This table records the calculated density of states near the Fermi level and maximum atomic spin moment for 9 crystals that contain boron. All calculations were done with r2SCAN in Quantum ESPRESSO. The geometries came from an earlier relaxation with PBEsol.

```
crystal  structure  DOS within 0.2 eV of the Fermi level (states/eV per atom)  max. spin moment of an atom (μB)
CoNi3B2       Fmm2                                                       0.53                               1.4
Co2B        I4/mcm                                                       0.57                               1.5
FeNiB2        Amm2                                                       0.29                               1.7
FePtB2        Amm2                                                       0.37                               2.0
CrFeB2      Pmc2_1                                                       0.32                               2.2
FeMoB2      Pmc2_1                                                       0.47                               2.3
FeWMoB2       Cmmm                                                       0.42                               2.4
MnCoB2      Pmn2_1                                                       0.34                               2.4
FeNi3B2       Fmm2                                                       0.58                               2.6
```

In this set, the maximum atomic spin moment was largest for FeNi3B2, with 2.6 μB, and smallest for CoNi3B2, with 1.4 μB. The maximum atomic spin moment did not follow the density of states near the Fermi level in any clear way across these crystals. Averaged over the 6 crystals that contain iron, the maximum atomic spin moment was 2.2 μB. For the other crystals, the mean was 1.8 μB. A nearly equal density of states near the Fermi level did not mean a similar maximum atomic spin moment: Co2B (0.57 states/eV per atom) and FeNi3B2 (0.58 states/eV per atom) gave a maximum atomic spin moment of 1.5 μB and 2.6 μB, respectively.